For each of 20 point defects in crystals that contain indium, the table gives the change in volume per atom and maximum gap near the Fermi level as calculated with PBEsol in VASP 6.6.1.

```
crystal     crystal structure                                              defect  change in volume (%)  max. gap near the Fermi level (eV)
In3BiO6                    R3                          Ge-doped, cell of 30 atoms                  -1.8                               1.297
In2AsP                    R3m                          Ru-doped, cell of 28 atoms                  -1.8                               0.253
Y2ScInN4                 P2/m                          Hf-doped, cell of 32 atoms                  -1.5                               0.647
Y3Sc2InN6                Pmm2                                             8.33% O                  -0.6                               0.582
Ga2InN3                  P3m1                          Al-doped, cell of 36 atoms                  -0.4                               0.354
MgZn2In2O6                R3m                                             5.56% N                  -0.4                               0.904
AlGa2In2P5                R3m                          Hf-doped, cell of 30 atoms                   0.1                               0.829
Al2GaInN4                P3m1                          Zn-doped, cell of 32 atoms                   0.2                               1.382
Sc2InN3                  Immm                          Hf-doped, cell of 30 atoms                   0.2                               1.057
InAlSb2                   R3m                          Hg-doped, cell of 28 atoms                   0.6                               0.325
AlGaIn2N4                 I-4                          Sn-doped, cell of 32 atoms                   0.7                               0.832
Al2GaInP4                 R3m                          Se-doped, cell of 32 atoms                   0.8                               0.794
Ga2InP3                 I-4m2                                            16.7% Si                   1.1                               0.621
AlInAsP                Pmn2_1                                              25% Sn                   1.1                               0.694
GaInO3                    R3c                                              25% Zn                   1.3                               1.516
GaIn3P4                  Amm2                                            16.7% Sn                   1.4                               0.307
AlInCu2O4               P-3m1                          Zn-doped, cell of 32 atoms                   2.1                               0.651
CaIn2O4                spinel                          La-doped, cell of 28 atoms                   2.6                               1.919
Ga3InCu4O8               P2/m                          Sn-doped, cell of 32 atoms                   3.9                               0.244
AlInCdO4                  R3m  6.25% Cl, +1.5% biaxial strain in the (0001) plane                   4.2                               0.556
```

There is no clear trend linking the change in volume per atom to the maximum gap near the Fermi level in these results. The 3 crystals that contain scandium have a mean change in volume per atom of -0.6 %, the others a mean of 0.9 %.